The band gap, ionisation energy and electron affinity of films that contain nitrogen

Using the unnamed code and the PBE0 method, we computed the band gap, ionisation energy and electron affinity for 6 films that contain nitrogen, and the table gathers them in one place. Before these calculations, each structure was relaxed with another method, PBE.

```json
[
  {"crystal": "YSc2N3(010)", "crystal structure": "C2/m", "film": "14.8 Å", "band gap (eV)": 1.790, "ionisation energy (eV)": 3.612, "electron affinity (eV)": 1.822},
  {"crystal": "Y2ScInN4(100)", "crystal structure": "I4/mmm", "film": "4.8 Å", "band gap (eV)": 2.034, "ionisation energy (eV)": 4.118, "electron affinity (eV)": 2.084},
  {"crystal": "ScN(001)", "crystal structure": "rock salt", "film": "6.8 Å", "band gap (eV)": 1.909, "ionisation energy (eV)": 4.400, "electron affinity (eV)": 2.491},
  {"crystal": "YScInN3(100)", "crystal structure": "Imm2", "film": "10.0 Å", "band gap (eV)": 1.453, "ionisation energy (eV)": 4.596, "electron affinity (eV)": 3.143},
  {"crystal": "In4P3N(11-20)", "crystal structure": "R3m", "film": "10.2 Å", "band gap (eV)": 1.759, "ionisation energy (eV)": 5.933, "electron affinity (eV)": 4.173},
  {"crystal": "ScAl3Ga2N6(010)", "crystal structure": "C2/m", "film": "13.4 Å", "band gap (eV)": 2.198, "ionisation energy (eV)": 5.893, "electron affinity (eV)": 3.694}
]
```

The band gap ranges from 1.453 eV for YScInN3(100) up to 2.198 eV for ScAl3Ga2N6(010). Knowing the ionisation energy of a crystal here tells us little about its band gap. On average, the band gap is 1.749 eV for the 3 crystals that contain indium and 1.966 eV for the remaining ones. Compare In4P3N(11-20) and ScAl3Ga2N6(010). Their ionisation energy hardly differs, at 5.933 eV and 5.893 eV, while their band gap is clearly apart, at 1.759 eV and 2.198 eV.